# Mean nearest-neighbour distance and density of crystals of space group R-3m

In this example, 20 crystals of space group R-3m are compared. Their mean nearest-neighbour distance and density were calculated with vdW-DF-cx, using SIESTA. No calculation is needed for the mean atomic mass, since it follows from the formula of each crystal.

```
crystal    mean nearest-neighbour distance (Å)  density (g/cm³)  mean atomic mass (u)
Hg2TeS                                  2.8114            9.940                   140
Pb2SeS                                  3.0142            7.810                   131
ZnPbTe2                                 2.9898            7.647                   132
Al3Ir                                   2.6390            7.399                    68
MnBi2Te4                                3.0043            7.359                   140
TlCuF4                                  2.1659            7.190                    57
GaAgO2                                  2.0363            7.108                    52
GeBi2P2I2                               2.9323            6.704                   115
Sn2TeSe                                 3.0612            6.231                   111
InCuO2                                  1.9327            6.224                    53
GaCuO2                                  1.8971            6.136                    41
Ge2TeSe                                 2.8832            5.916                    88
GaInP2                                  2.6370            5.349                    62
AlCuO2                                  1.8815            5.055                    31
CoNiSi4                                 2.3101            4.909                    38
Li2VCo3O8                               1.9023            4.770                    26
MnS                                     2.5285            4.469                    43
Al3Ni                                   2.5436            4.009                    35
KNaF2                                   2.4797            2.580                    25
Ca2O                                    2.4447            2.546                    32
```

A higher mean atomic mass mostly goes with a larger mean nearest-neighbour distance in this table, but not in every case. An exception to this tendency is formed by GaCuO2 and KNaF2. The mean atomic mass of GaCuO2 is higher (41 u against 25 u), yet its mean nearest-neighbour distance (1.8971 Å) is smaller than that of KNaF2 (2.4797 Å). A single element is replaced by the next one down its group in the series AlCuO2 1.8815 Å, GaCuO2 1.8971 Å, InCuO2 1.9327 Å. At each step, the mean nearest-neighbour distance rises. For Sn2TeSe, the mean nearest-neighbour distance is largest in the table, at 3.0612 Å. For AlCuO2, it is smallest, at 1.8815 Å.